**Maximum shift of a host atom and defect formation energy of point defects in crystals that contain carbon**

For 10 point defects in crystals that contain carbon, the maximum shift of a host atom and defect formation energy were calculated with PET-MAD-S 1.6 in UPET 0.3.1. The results are listed in the table below.

```
crystal,crystal structure,defect,max. shift of a host atom (Å),defect formation energy (eV)
Si2Ge5C5,Pm,"C vacancy (site 5 of 5), cell of 23 atoms",0.5,0.995
Si5Ge2C3,P3m1,"Si-on-C antisite (site 2 of 3), cell of 30 atoms",0.5,1.261
LaB2C2,P4/mbm,"B interstitial, cell of 31 atoms",0.2,1.438
TiSi4C5,R3m,"C interstitial, cell of 41 atoms",0.4,2.079
MoSiC2,P-4m2,"C-on-Si antisite, +1% biaxial strain in the (001) plane, cell of 32 atoms",0.3,3.553
ZrHfCN,P4/mmm,"B interstitial, cell of 33 atoms",0.4,4.225
Hf2InC,P6_3/mmc,"Hf vacancy, cell of 31 atoms",0.1,4.268
TiTa2NbC4,R3m,"Ta vacancy (site 2 of 2), cell of 31 atoms",0.1,4.546
Zr2InC,P6_3/mmc,"Zr vacancy, cell of 31 atoms",0.1,4.676
Ti3CN2,I4/mmm,"Ti vacancy (next to 4 C and 2 N), cell of 29 atoms",0.1,5.947
```

The defect formation energy ranges from 0.995 eV for the C vacancy in Si2Ge5C5 to 5.947 eV for the Ti vacancy in Ti3CN2. In most of the table, where the defect formation energy is higher, the maximum shift of a host atom is smaller. The tendency does not hold for the B interstitial in ZrHfCN and the B interstitial in LaB2C2. The defect formation energy of the B interstitial in ZrHfCN, 4.225 eV, is higher than that of the B interstitial in LaB2C2, 1.438 eV, but its maximum shift of a host atom, 0.4 Å, is larger than the 0.2 Å of the B interstitial in LaB2C2. All defects considered are neutral. Their energies are given for atoms exchanged with the pure elements.